**Crystals that contain manganese: net spin moments per atom**

For 17 crystals that contain manganese, the net spin moments per atom given below were obtained from HSEsol calculations carried out in the unnamed plane-wave code. The calculations were performed on structures relaxed beforehand with PBE. The mean atomic mass listed in the table is obtained from the formula and does not depend on the calculations.

| crystal | mean atomic mass (u) | net moment per atom (μB) |
|---|---|---|
| BaMnBiAs (I4/mmm) | 119 | 0.00 |
| CaMn2Sb2 (P-3m1) | 79 | 0.00 |
| MnBiSO2 (P4mm) | 66 | 0.80 |
| Mn2PBr (Cm) | 55 | 0.00 |
| Mn2BrN (R-3m) | 51 | 2.30 |
| MnRh2O4 (spinel) | 46 | 0.71 |
| La2MnSiO6 (P-1) | 46 | 0.50 |
| MnPtF6 (R-3) | 46 | 0.62 |
| Mn2NCl (R-3m) | 40 | 2.29 |
| MnNi6O8 (Fm-3m) | 36 | 1.00 |
| Sc2Mn2N3Cl3 (P-6m2) | 35 | 0.72 |
| NaMnAsO4 (Pnma) | 31 | 0.71 |
| VMnO3 (R-3) | 31 | 0.80 |
| Mn2AlO4 (I4_1/amd) | 29 | 0.07 |
| Ca4Mn2Al2O11 (P4/mmm) | 26 | 0.32 |
| MnB2 (P6/mmm) | 26 | 1.00 |
| Ti2MnB6 (R-3m) | 24 | 0.37 |

Averaged over the 3 crystals that contain nitrogen, the net spin moment per atom is 1.77 μB. For the remaining crystals the mean is 0.49 μB. Within this set, the net spin moment per atom gives no useful indication of the mean atomic mass.